Calculated work function and density of states near the Fermi level of films that contain titanium

Here are the calculated work function and density of states near the Fermi level of 7 films that contain titanium. Method: WC, run in SIESTA. All crystal structures had been relaxed with LDA before these calculations.

```
crystal	crystal structure	film	work function (eV)	DOS within 0.2 eV of the Fermi level (states/eV per atom)
TiN(110)	rock salt	8.9 Å	2.9	0.4
Ti4Ta(10-10)	–	13 Å, Ta at the surface	3.8	1.3
HfTi2CN2(10-10)	P-3m1	5.3 Å	3.6	0.5
Ti4Al(10-10)	–	13 Å, Al at the surface	4.4	1.0
Ti3NbN4(11-20)	R-3m	7.4 Å	3.0	0.5
Ti4Nb(10-10)	–	13 Å, Nb at the surface	3.7	1.4
TiAg(110)	P4/nmm	6.0 Å	3.8	1.2
```

The density of states near the Fermi level and the work function mostly go together: a higher density of states near the Fermi level usually means a larger work function. The trend fails for Ti4Nb(10-10) and Ti4Al(10-10). Ti4Nb(10-10) has the higher density of states near the Fermi level of the two, 1.4 states/eV per atom against 1.0 states/eV per atom. Still, its work function is smaller, at 3.7 eV against 4.4 eV.